## Films with (111) faces that contain scandium: work function and density of states near the Fermi level

VASP calculations with r2SCAN gave the work function and density of states near the Fermi level of the 7 films with (111) faces that contain scandium set out in the table. The geometries used here come from an earlier relaxation with PBEsol.

```
crystal	crystal structure	film	work function (eV)	DOS within 0.2 eV of the Fermi level (states/eV per atom)
MgScPt2(111)	–	8 Å, Pt at the surface	3.62	0.8
Sc3Sn(111)	Cu3Au type	10.3 Å	3.75	1.7
Mg3Sc(111)	–	8 Å, Mg at the surface	3.75	0.8
ScIn3(111)	Cu3Au type	12.9 Å	4.11	0.5
ScIr3(111)	Cu3Au type	4.5 Å	4.35	1.0
ScAl3(111)	Cu3Au type	11.8 Å	4.36	0.4
ScTiIr6(111)	–	9 Å, Ti at the surface	4.89	1.1
```

Sorting by work function does not bring the density of states near the Fermi level into any recognisable order here. The largest work function in the table belongs to ScTiIr6(111) (4.89 eV), and the smallest to MgScPt2(111) (3.62 eV).